For 18 crystals of space group Pmma that contain cobalt, we calculated the formation energy and maximum atomic spin moment with PBE, using VASP 6.6.1. The results are collected in the table below. Keep in mind that the mean atomic mass comes from the formula alone, not from the calculations.

| crystal | mean atomic mass (u) | formation energy (eV/atom) | max. spin moment of an atom (μB) |
|---|---|---|---|
| Al2CoPt3 | 116 | -0.74 | 1.38 |
| TiAl2Co3 | 46 | -0.58 | 0.44 |
| LaAl4Co | 51 | -0.52 | 0.00 |
| LaGa4Co | 79 | -0.49 | 0.00 |
| Ta3Co2RuSi3 | 94 | -0.46 | 0.51 |
| TaAl2Co3 | 69 | -0.45 | 0.66 |
| Ca2CoNi2Ge2 | 57 | -0.44 | 0.72 |
| Ca2Co2NiGe2 | 57 | -0.37 | 0.17 |
| FeCoB2 | 34 | -0.37 | 0.96 |
| Ca2Co3Ge2 | 57 | -0.31 | 1.38 |
| SrZn2Al2Co | 55 | -0.25 | 0.00 |
| SrIn4Co | 101 | -0.21 | 0.00 |
| Co2SiGe | 55 | -0.18 | 0.59 |
| Ga2FeCo2 | 63 | -0.13 | 2.49 |
| CaIn3TlCo | 108 | -0.11 | 0.00 |
| VZnCoGe2 | 64 | -0.10 | 0.00 |
| Zn5Co2Rh5C3 | 66 | 0.02 | 0.00 |
| MnCo2Ni | 58 | 0.03 | 2.50 |

With 57 u and 58 u, Ca2CoNi2Ge2 and MnCo2Ni are nearly equal in mean atomic mass, yet the maximum atomic spin moment is 0.72 μB for Ca2CoNi2Ge2 and 2.50 μB for MnCo2Ni. The maximum atomic spin moment does not follow the mean atomic mass in any clear way in this set. Averaged over the 3 crystals that contain zinc, the maximum atomic spin moment is 0.00 μB. For the rest it is 0.79 μB.

Calculations of this kind do not show whether all of these crystals can be made, and some of them exist only on paper.